**Crystals that contain zirconium: formation energy, density of states near the Fermi level, density and volume per atom**

For 19 crystals that contain zirconium I give here the formation energy, density of states near the Fermi level, density and volume per atom. The values come from my own calculations with LDA, run in CP2K.

```
crystal	formation energy (eV/atom)	DOS within 0.2 eV of the Fermi level (states/eV per atom)	density (g/cm³)	volume per atom (Å³)
ZrTi3N4 (Cmmm)	-2.216	0.405	6.205	9.730
ZrTiN2 (P-6m2)	-2.129	0.264	6.723	10.318
ZrTiC2 (P4/mmm)	-0.838	0.154	6.081	11.136
Zr4CN3 (Pm-3m)	-1.969	0.282	7.384	11.776
Zr2CN (P-3m1)	-1.466	0.330	7.200	12.020
ZrCo2Si2 (I4/mmm)	-0.857	0.502	6.873	12.817
Zr2GeO3 (P-6m2)	-2.338	0.487	6.507	12.890
ZrTi2O (Cmmm)	-1.679	0.616	6.025	13.984
ZrTi2MoSi4 (Pm)	-0.701	0.525	5.601	14.646
ZrTiSi2Ge2 (F222)	-0.543	0.343	6.066	15.536
ZrTiSi2 (Pmn2_1)	-0.911	0.282	5.213	15.550
Zr5As3C2 (R-3m)	-1.033	0.312	7.161	16.347
Zr3Ti3In2C2 (P4mm)	-0.589	0.632	6.805	16.371
ZrMoPCl (Pmm2)	-0.838	0.454	6.427	16.381
Zr2InC (P6_3/mmc)	-0.805	0.280	7.342	17.488
ZrGe (NiAs type)	-0.618	0.344	6.704	20.293
ZrSi3Ge5Pb (P1)	0.159	0.380	6.046	20.485
ZrTiTe4 (P2/m)	-0.837	0.363	6.661	26.985
ZrMoTe8 (P422)	-0.325	0.300	6.963	28.807
```

Of the crystals listed, ZrMoTe8 has the largest volume per atom, 28.807 Å³, and ZrTi3N4 the smallest, 9.730 Å³. Where one crystal has a larger volume per atom than another, its formation energy is usually higher too.

ZrTi2O has a larger volume per atom than ZrTiC2 (13.984 Å³ against 11.136 Å³), yet its formation energy is lower: -1.679 eV/atom against -0.838 eV/atom. ZrCo2Si2 and Zr2GeO3 have nearly the same volume per atom, 12.817 Å³ and 12.890 Å³, but clearly different formation energies: -0.857 eV/atom and -2.338 eV/atom. I expect LDA to give slightly too small volumes and, as a result, slightly too high densities.